The table below lists the mean nearest-neighbour distance, shear modulus and transverse speed of sound of 13 crystals that contain titanium, as calculated with MACE-MPA-0 in MACE.

| crystal | structure | mean nearest-neighbour distance (Å) | shear modulus (GPa) | transverse speed of sound (km/s) |
|---|---|---|---|---|
| TiVSi4 | P2/c | 2.4906 | 113.3 | 5.1 |
| Ti2CrN3 | P-3m1 | 2.0776 | 131.9 | 4.8 |
| BaSrTiNbO6 | Pmmm | 2.1872 | 86.7 | 3.9 |
| HfTiVN3 | P3m1 | 2.1320 | 127.8 | 3.8 |
| TiNbNO3 | P2_1 | 1.9824 | 72.7 | 3.7 |
| HfTi2WO8 | Imm2 | 1.9737 | 78.2 | 3.4 |
| Ti4In2CO | P-3m1 | 2.3351 | 64.3 | 3.2 |
| TiWO4 | P2_1/c | 1.9741 | 71.7 | 3.2 |
| HfTiN | Pmn2_1 | 2.1467 | 95.8 | 3.2 |
| TiRu2W | P4/mmm | 2.6367 | 122.4 | 3.1 |
| Hf2TiNbO8 | I-4m2 | 2.1598 | 71.8 | 3.0 |
| KZrTiSnO6 | Cm | 2.0156 | 17.8 | 2.4 |
| TiTaMo2 | Heusler | 2.7787 | 44.0 | 2.0 |

Of all the crystals listed, TiTaMo2 has the largest mean nearest-neighbour distance (2.7787 Å) and HfTi2WO8 the smallest (1.9737 Å). In this table, mean nearest-neighbour distance and transverse speed of sound show no clear relation to each other.